Maximum zone-centre phonon frequency without LO shift and volume per atom of crystals of space group Cmmm that contain oxygen

For 15 crystals of space group Cmmm that contain oxygen, the maximum zone-centre phonon frequency without LO shift and volume per atom were calculated with PET-MAD-S 1.6, using UPET. The results are gathered in the table below.

| crystal | max. phonon at Γ, no LO shift (cm⁻¹) | volume per atom (Å³) |
|---|---|---|
| Si3GeO8 | 913 | 8.2 |
| TiGeO4 | 810 | 9.9 |
| ZrSiO4 | 862 | 10.3 |
| GeSnO4 | 803 | 10.7 |
| RuWO4 | 718 | 10.9 |
| HfGeO4 | 827 | 10.9 |
| ZrGeO4 | 814 | 11.1 |
| HfTiW2O8 | 785 | 11.3 |
| MoSeO6 | 1012 | 13.2 |
| Ta2O5 | 821 | 13.8 |
| NbBiO4 | 738 | 14.1 |
| MoTeO6 | 984 | 14.7 |
| W2TeO9 | 961 | 14.8 |
| VInS2O2 | 649 | 15.2 |
| NbInS2O2 | 674 | 16.5 |

The maximum zone-centre phonon frequency without LO shift and the volume per atom seem to vary independently of each other in this table.